# Shear modulus and longitudinal speed of sound for a set of crystals that contain manganese

Below are the shear modulus and longitudinal speed of sound of 15 crystals that contain manganese. All values come from PET-OMat-S calculations run in UPET.

| crystal | shear modulus (GPa) | longitudinal speed of sound (km/s) |
|---|---|---|
| MnPtS2 (C2/m) | 20.0 | 3.8 |
| Mn5Ga3 (P6_3/mcm) | 40.8 | 4.3 |
| MnFe3Pd2Pt2 (P4mm) | 71.0 | 4.5 |
| MnFe6NiPt2 (P4mm) | 62.8 | 4.7 |
| MnNi4Pd2Pt (P4mm) | 74.4 | 4.9 |
| MnCoNi5Pt (Immm) | 88.2 | 5.3 |
| MnFeNi5Ir (Pmm2) | 95.4 | 5.3 |
| MnMo (CsCl type) | 51.5 | 5.3 |
| MnFe7 (Cmmm) | 81.0 | 5.5 |
| Mn3Fe13 (P4/mmm) | 82.7 | 5.6 |
| Mn2Fe3 (C2/m) | 75.1 | 5.8 |
| Mn2CoNi (P4/mmm) | 73.7 | 5.8 |
| MnCoSn2O6 (R3) | 71.3 | 6.4 |
| MnMoP2 (P-3m1) | 105.5 | 6.8 |
| Mn4Al3 (I4/mmm) | 107.6 | 7.1 |

Broadly speaking, the crystals whose shear modulus is higher are also the ones whose longitudinal speed of sound is higher. The trend does not hold for MnCoNi5Pt and MnCoSn2O6. The shear modulus is 88.2 GPa for MnCoNi5Pt and 71.3 GPa for MnCoSn2O6, while the longitudinal speed of sound is 5.3 km/s for MnCoNi5Pt, which is lower than the 6.4 km/s of MnCoSn2O6. A further exception shows up for MnFeNi5Ir and Mn2CoNi. With 95.4 GPa against 73.7 GPa, MnFeNi5Ir has the higher shear modulus of the two, while its longitudinal speed of sound (5.3 km/s) is lower than that of Mn2CoNi (5.8 km/s). The 5 crystals that contain platinum have a mean longitudinal speed of sound of 4.6 km/s, compared with 5.8 km/s for the others. The highest longitudinal speed of sound in the table belongs to Mn4Al3 (7.1 km/s), and the lowest to MnPtS2 (3.8 km/s).